### Films that contain silicon: density of states at the Fermi level, surface energy and work function

The following 7 films that contain silicon are listed with their density of states at the Fermi level, surface energy and work function, as calculated with PBEsol in the program Quantum ESPRESSO 7.5.

\begin{tabular}{lrrrrr}
\hline
crystal & crystal structure & film & DOS at the Fermi level (states/eV per atom) & surface energy (J/m²) & work function (eV) \\
\hline
BaSi(001) & Cmcm & 16.4 Å & 0.41 & 0.607 & 2.471 \\
YAl2Si2(11-20) & P-3m1 & 10.4 Å & 0.29 & 1.205 & 4.037 \\
NiSi2(111) & fluorite & 6.2 Å & 0.57 & 1.256 & 4.559 \\
PdSi(001) & Pnma & 9.1 Å & 0.53 & 1.810 & 4.747 \\
NiSi(010) & Pmmn & 6.5 Å & 0.32 & 1.925 & 4.871 \\
Ni2SiGe(010) & Pmc2\_1 & 5.6 Å & 0.64 & 2.205 & 4.516 \\
TiSi(010) & Pnma & 3.6 Å & 0.67 & 2.216 & 4.333 \\
\hline
\end{tabular}

Of the crystals in the table, TiSi(010) has the highest density of states at the Fermi level at 0.67 states/eV per atom, and YAl2Si2(11-20) has the lowest, at 0.29 states/eV per atom. There is a tendency for a higher surface energy to go with a higher density of states at the Fermi level. The trend does not hold everywhere. Compared with NiSi2(111), NiSi(010) has a higher surface energy (1.925 J/m² against 1.256 J/m²), but its density of states at the Fermi level is lower (0.32 states/eV per atom against 0.57 states/eV per atom).